# Results for crystals of space group C2: bulk modulus and maximum zone-centre phonon frequency without LO shift

Using UPET at the PET-OMat-S+D3(BJ) level, we obtain the bulk modulus and maximum zone-centre phonon frequency without LO shift of 9 crystals of space group C2, listed in the table. Unlike the other columns, the mean atomic mass results from the formula alone.

| crystal | mean atomic mass (u) | bulk modulus (GPa) | max. phonon at Γ, no LO shift (cm⁻¹) |
|---|---|---|---|
| Si3Sn3N8 | 39.5 | 174 | 927 |
| WSnO5 | 54.6 | 129 | 892 |
| In5As3N2 | 82.7 | 74 | 486 |
| Cu4SiCS6 | 40.6 | 62 | 883 |
| AlB5As3N3 | 29.0 | 50 | 1268 |
| Hg5Te3Se2 | 154.4 | 42 | 164 |
| ZnGa4CdSe8 | 77.7 | 40 | 263 |
| ZnIn4CdSe8 | 90.6 | 33 | 219 |
| LiIn5Te8 | 114.4 | 25 | 358 |

The largest value of the bulk modulus belongs to Si3Sn3N8 (174 GPa) and the smallest to LiIn5Te8 (25 GPa). The table shows a tendency for the maximum zone-centre phonon frequency without LO shift to increase with the bulk modulus.

A comparison of Hg5Te3Se2 and LiIn5Te8 runs against this tendency. Hg5Te3Se2 has the higher bulk modulus of the two (42 GPa against 25 GPa), while its maximum zone-centre phonon frequency without LO shift (164 cm⁻¹) is lower than that of LiIn5Te8 (358 cm⁻¹). For the 3 crystals that contain selenium, the mean bulk modulus is 38 GPa, compared with 86 GPa for the rest.